## Notes on crystals of three elements: Young's modulus and band gap

The table lists 8 crystals of three elements with their Young's modulus and band gap. All values were calculated with WC in SIESTA.

| crystal | Young's modulus (GPa) | band gap (eV) |
|---|---|---|
| YIn3N4 (Pm-3m) | 256.9 | 0.000 |
| HfZnCu2 (Heusler) | 152.9 | 0.000 |
| BaTaO3 (cubic perovskite) | 265.9 | 0.000 |
| Pb4Se3S (Pm-3m) | 78.2 | 0.228 |
| VFeSb (half-Heusler) | 135.8 | 0.325 |
| Al2AsP (R3m) | 106.8 | 1.301 |
| Zn3CdS4 (P3m1) | 71.3 | 1.683 |
| Si2SnO6 (C2) | 52.7 | 3.019 |

The Young's modulus and the band gap tend to move in opposite directions. Where the Young's modulus is higher, the band gap is mostly smaller. Compare VFeSb and Pb4Se3S. The Young's modulus of VFeSb is higher, at 135.8 GPa against 78.2 GPa. Yet its band gap is larger: 0.325 eV against 0.228 eV.